Crystals that contain molybdenum: density and mean nearest-neighbour distance

Here we look at 9 crystals that contain molybdenum. Their density and mean nearest-neighbour distance were calculated in the unnamed code with r2SCAN, and the table below shows the results.

| crystal | density (g/cm³) | mean nearest-neighbour distance (Å) |
|---|---|---|
| K3MoF6 (Fm-3m) | 2.982 | 2.3138 |
| ZrHfMo2Si4 (Pmm2) | 7.274 | 2.5596 |
| ZrMoC (I4_1md) | 7.443 | 2.0919 |
| Co9Mo (P-6m2) | 9.230 | 2.4502 |
| RuMo2N3 (Cmc2_1) | 9.299 | 2.0984 |
| MnCoNi4Pt2Mo8 (I4/mmm) | 11.563 | 2.6149 |
| WMo2 (P-3m1) | 13.215 | 2.7314 |
| WMo (Cmme) | 14.723 | 2.7324 |
| PtIrWMo (Pmmm) | 18.483 | 2.7303 |

Crystals with a larger mean nearest-neighbour distance tend to have a higher density as well. You can see an exception in ZrHfMo2Si4 and RuMo2N3: ZrHfMo2Si4 has the larger mean nearest-neighbour distance of the two, 2.5596 Å compared with 2.0984 Å, and still its density (7.274 g/cm³) is lower than that of RuMo2N3 (9.299 g/cm³).

A further exception is K3MoF6. Its mean nearest-neighbour distance of 2.3138 Å is larger than that of ZrMoC, which has 2.0919 Å, but its density is lower, at 2.982 g/cm³ compared with 7.443 g/cm³. The mean nearest-neighbour distance is largest for WMo, at 2.7324 Å, and smallest for ZrMoC, at 2.0919 Å.